## Table: density of states near the Fermi level and change in volume per atom for point defects in crystals that contain germanium

For this entry we calculated the density of states near the Fermi level and change in volume per atom of 12 point defects in crystals that contain germanium, using PBE as implemented in VASP.

| crystal | crystal structure | defect | DOS within 0.4 eV of the Fermi level (states/eV per atom) | change in volume (%) |
|---|---|---|---|---|
| Si2Ge3Sn | P3m1 | Al-doped, cell of 24 atoms | 0.10 | -2.32 |
| PdGe | Pnma | 25% Si | 0.29 | -2.29 |
| Ge3Sn | P3m1 | 11.1% P | 0.16 | -1.67 |
| GeSn | Fmmm | 10% Zn, +3% biaxial strain in the (001) plane | 0.44 | -1.23 |
| Hf3Ge2 | P4/mbm | Nb-doped, cell of 30 atoms | 0.61 | -0.65 |
| MoGe2 | I4/mmm | Re-doped, cell of 27 atoms | 0.26 | -0.20 |
| SiGe2Sn3 | P3m1 | 25% P | 0.19 | -0.03 |
| Si3GeSnC3 | P3m1 | N-doped, cell of 32 atoms | 0.18 | 0.25 |
| CaPd2Ge2 | I4/mmm | Bi-doped, −1.5% biaxial strain in the (001) plane, cell of 25 atoms | 0.53 | 2.36 |
| CaBe2Ge2 | P4/nmm | Pb-doped, cell of 30 atoms | 0.15 | 3.04 |
| Pt4Si3Ge | Pm | 16.7% In | 0.25 | 3.57 |
| Si3GeC2 | Pm | Sn-doped, cell of 24 atoms | 0.18 | 3.67 |

The highest density of states near the Fermi level belongs to Nb-doped Hf3Ge2, with 0.61 states/eV per atom, and the lowest density of states near the Fermi level to Al-doped Si2Ge3Sn, with 0.10 states/eV per atom. Plotting the change in volume per atom against the density of states near the Fermi level for this set gives no clear pattern. Split the table in two: the 5 crystals that contain silicon average 0.18 states/eV per atom in density of states near the Fermi level, and the rest average 0.35 states/eV per atom.